# Table of mean nearest-neighbour distances for crystals of space group P4/mmm that contain oxygen

Calculations with SevenNet-l3i5+D3(BJ), carried out in SevenNet, yielded the mean nearest-neighbour distances of the 17 crystals of space group P4/mmm that contain oxygen shown in the table. No calculation is involved in the mean atomic mass, which is given by the formula of each crystal.

| crystal | mean atomic mass (u) | mean nearest-neighbour distance (Å) |
|---|---|---|
| Ba2HfPbO6 | 75.63 | 2.275 |
| TaAlPb2O6 | 71.83 | 2.096 |
| TiSnPb2O6 | 67.70 | 2.143 |
| Sr2HfPbO6 | 65.69 | 2.240 |
| Sr2ZrHfO6 | 54.09 | 2.237 |
| Ba2TiSnO6 | 53.72 | 2.179 |
| KNaTa2O6 | 52.00 | 2.151 |
| Ba2SrZr3O9 | 52.00 | 2.273 |
| NaCa2Ta3O10 | 50.37 | 2.070 |
| Sr2TiSnO6 | 43.78 | 2.134 |
| Sr2NbAlO6 | 39.11 | 2.089 |
| BaCaTi2O6 | 36.91 | 2.108 |
| Ca2TiSnO6 | 34.27 | 2.104 |
| SrCaTi2O6 | 31.94 | 2.104 |
| MgZnO2 | 30.42 | 2.129 |
| Ca2TiMnO6 | 27.90 | 2.053 |
| LiGaO2 | 27.17 | 1.918 |

As a rule, crystals whose mean atomic mass is higher also have a larger mean nearest-neighbour distance. An exception is formed by NaCa2Ta3O10 and MgZnO2: NaCa2Ta3O10 has the higher mean atomic mass (50.37 u against 30.42 u), yet its mean nearest-neighbour distance is smaller (2.070 Å against 2.129 Å).

Likewise, TaAlPb2O6 is found to have a higher mean atomic mass than KNaTa2O6, 71.83 u as opposed to 52.00 u, while its mean nearest-neighbour distance is nevertheless smaller, with 2.096 Å for TaAlPb2O6 and 2.151 Å for KNaTa2O6. The mean nearest-neighbour distance increases at every step of the series Ca2TiSnO6 2.104 Å, Sr2TiSnO6 2.134 Å, Ba2TiSnO6 2.179 Å, in which a single element moves down its group. The largest mean nearest-neighbour distance in the table is found for Ba2HfPbO6 (2.275 Å), the smallest for LiGaO2 (1.918 Å).